Films with (11-20) faces: band gap, electron affinity and ionisation energy

For 8 films with (11-20) faces, the table gives the band gap, electron affinity and ionisation energy obtained from PW91 calculations in SIESTA. Before these calculations, all structures were relaxed with PBE.

| crystal | crystal structure | film | band gap (eV) | electron affinity (eV) | ionisation energy (eV) |
|---|---|---|---|---|---|
| Zn5SeS4(11-20) | R3m | 3.9 Å | 3.179 | 3.039 | 6.22 |
| ZnBeO2(11-20) | P3m1 | 8.9 Å | 2.556 | 3.351 | 5.91 |
| CaHCl(11-20) | P6_3/mmc | 3.8 Å | 3.112 | 2.351 | 5.46 |
| GaInN2(11-20) | R3m | 5.1 Å | 0.578 | 4.437 | 5.02 |
| Si2GeC(11-20) | R3m | 3.6 Å | 0.842 | 4.035 | 4.88 |
| Al2PN(11-20) | P3m1 | 12.2 Å | 0.770 | 4.039 | 4.81 |
| ScAlInN3(11-20) | P3m1 | 7.9 Å | 0.339 | 3.591 | 3.93 |
| Sc3Al2GaN6(11-20) | – | 9 Å, Ga at the surface | 0.973 | 2.777 | 3.75 |

Where the band gap is larger, the electron affinity is usually smaller. The tendency does not hold for Al2PN(11-20) and ScAlInN3(11-20). Of the two, Al2PN(11-20) has the larger band gap (0.770 eV against 0.339 eV), while its electron affinity is larger: 4.039 eV against 3.591 eV. The electron affinity ranges from 2.351 eV for CaHCl(11-20) to 4.437 eV for GaInN2(11-20).